**Density and minimum optical phonon frequency of crystals that contain gold**

Listed below are 11 crystals that contain gold together with their density and minimum optical phonon frequency. These values were obtained from calculations with EAM performed in LAMMPS 22 Jul 2025. The mean atomic mass given in the table was not a result of the calculations but followed directly from the chemical formula.

```
crystal             density (g/cm³)  mean atomic mass (u)  min. optical phonon at Γ (cm⁻¹)
Al3Au (Cu3Au type)              6.9                  69.5                            117.6
Cu2AgAu (I4/mmm)               12.3                 108.0                            100.8
AgAu3 (Cu3Au type)             17.3                 174.7                             84.4
Ag6AuPd (P4/mmm)               11.9                 118.8                             74.2
AuPd (R-3m)                    15.9                 151.7                             70.0
CoCuAu2Pd2 (Pm)                13.9                 121.5                             62.7
AgAu6 (C2/m)                   18.1                 184.2                             57.9
FeNi2Au (R-3m)                 11.9                  92.6                             55.7
Au7Pd (Fm-3m)                  18.5                 185.7                             51.7
MgAlAu2 (P6_3/mmc)              9.6                 111.3                             48.0
Ni3Au2 (R-3m)                  13.8                 114.0                             40.0
```

Of the crystals in the table, Al3Au had the highest minimum optical phonon frequency, at 117.6 cm⁻¹, and Ni3Au2 the lowest, at 40.0 cm⁻¹. No clear relation between the minimum optical phonon frequency and the mean atomic mass was evident in this table.